For 10 films with (11-20) faces that contain cobalt, the net spin moment per atom, work function, density of states near the Fermi level and surface energy were calculated with PBE using Quantum ESPRESSO, and the results are collected in the table below.

| crystal | crystal structure | film | net moment per atom (μB) | work function (eV) | DOS within 0.2 eV of the Fermi level (states/eV per atom) | surface energy (J/m²) |
|---|---|---|---|---|---|---|
| CoNiRu(11-20) | P3m1 | 3.9 Å | 0.93 | 4.4 | 1.6 | 2.416 |
| FeCo(11-20) | R-3m | 3.8 Å | 2.30 | 4.2 | 1.1 | 2.331 |
| Co2Rh(11-20) | CdI2 type | 6.5 Å | 1.45 | 4.4 | 1.3 | 2.234 |
| CoNiCu(11-20) | P3m1 | 6.3 Å | 0.83 | 4.4 | 1.1 | 2.068 |
| CoPt(11-20) | R-3m | 8.1 Å | 1.18 | 4.9 | 1.3 | 2.006 |
| Co2Pd(11-20) | CdI2 type | 6.6 Å | 1.34 | 4.5 | 1.1 | 1.844 |
| CoPd(11-20) | R-3m | 9.4 Å | 1.12 | 4.4 | 1.3 | 1.676 |
| MnCoGe(11-20) | P6_3/mmc | 8.2 Å | 1.28 | 4.6 | 0.8 | 1.585 |
| AlCoCu(11-20) | P3m1 | 4.0 Å | 0.51 | 4.3 | 0.9 | 1.553 |
| CoAg(11-20) | WC type | 4.1 Å | 0.94 | 4.4 | 1.0 | 1.129 |

The work function ranges from 4.2 eV for FeCo(11-20) to 4.9 eV for CoPt(11-20). For the crystals considered here, the work function and the surface energy vary largely independently of each other.